**Calculated mean nearest-neighbour distance and band gap of films that contain chlorine**

Included here are 8 films that contain chlorine, each with its mean nearest-neighbour distance and band gap. The calculations were carried out in SIESTA at the PBEsol level.

| crystal | crystal structure | film | mean nearest-neighbour distance (Å) | band gap (eV) |
|---|---|---|---|---|
| Cs2TeCl6(111) | Fm-3m | 12.0 Å | 2.8098 | 2.5 |
| Rb2LiRhCl6(10-10) | P-3m1 | 11.9 Å | 2.5510 | 1.6 |
| CuCl(110) | zinc blende | 9.4 Å | 2.2714 | 1.4 |
| Ge3Sn3Cl2(10-10) | – | 11 Å, H-capped, Cl at the surface | 2.4336 | 0.0 |
| Na2ClF(110) | P4/mmm | 8.0 Å | 2.4493 | 5.2 |
| CsTlICl(110) | P4mm | 10.2 Å | 3.1441 | 2.8 |
| Si4Cl(111) | – | 13 Å, H-capped, Cl at the surface | 2.2528 | 0.8 |
| KCl(110) | CsCl type | 10.6 Å | 3.1909 | 4.7 |

The largest band gap in the table belongs to Na2ClF(110) (5.2 eV), and the smallest to Ge3Sn3Cl2(10-10) (0.0 eV). In most cases, the entries with a larger band gap are also those with a larger mean nearest-neighbour distance. The trend does not hold for Na2ClF(110) and Cs2TeCl6(111). Although Na2ClF(110) has the larger band gap of the two (5.2 eV versus 2.5 eV), its mean nearest-neighbour distance of 2.4493 Å is smaller than that of Cs2TeCl6(111) (2.8098 Å).